For 9 crystals of three elements, the volume per atom, minimum direct gap and effective hole mass were calculated with r2SCAN+rVV10 in the unnamed code, and the results are collected in the following table. It should be borne in mind that the mean atomic mass is determined by the chemical formula alone and was not calculated.

\begin{tabular}{lrrrrr}
\hline
crystal & structure & volume per atom (Å³) & mean atomic mass (u) & minimum direct gap (eV) & hole mass (mₑ) \\
\hline
MgTiO3 & R3c & 10.1 & 24.0 & 4.06 & 1.880 \\
AlGa5P6 & R3 & 20.2 & 46.8 & 1.88 & 0.308 \\
K2BrCl & P4/mmm & 32.8 & 48.4 & 5.35 & 1.411 \\
ZnPb2H6 & P2\_1/c & 14.5 & 54.0 & 1.75 & 0.417 \\
TiNiGe & half-Heusler & 14.7 & 59.7 & 1.65 & 0.798 \\
LaTaO4 & P2/c & 13.7 & 64.0 & 4.69 & 1.885 \\
ZnPb2F6 & I4/mmm & 13.5 & 66.0 & 4.66 & 1.163 \\
SnPbO2 & Cmc2\_1 & 17.9 & 89.5 & 2.13 & 1.035 \\
W3Te5O & Cm & 24.3 & 133.9 & 1.01 & 0.914 \\
\hline
\end{tabular}

The largest minimum direct gap in the table is found for K2BrCl (5.35 eV), and the smallest minimum direct gap for W3Te5O (1.01 eV). The minimum direct gap and the effective hole mass are broadly related in the same sense, a larger minimum direct gap usually going with a larger effective hole mass. The tendency does not hold for AlGa5P6 and W3Te5O. Here AlGa5P6 has the larger minimum direct gap (1.88 eV, against 1.01 eV for W3Te5O), but its effective hole mass, 0.308 mₑ, is smaller than the 0.914 mₑ found for W3Te5O. Although LaTaO4 and ZnPb2F6 hardly differ in the minimum direct gap, at 4.69 eV and 4.66 eV, a clear difference is seen in the effective hole mass, at 1.885 mₑ and 1.163 mₑ.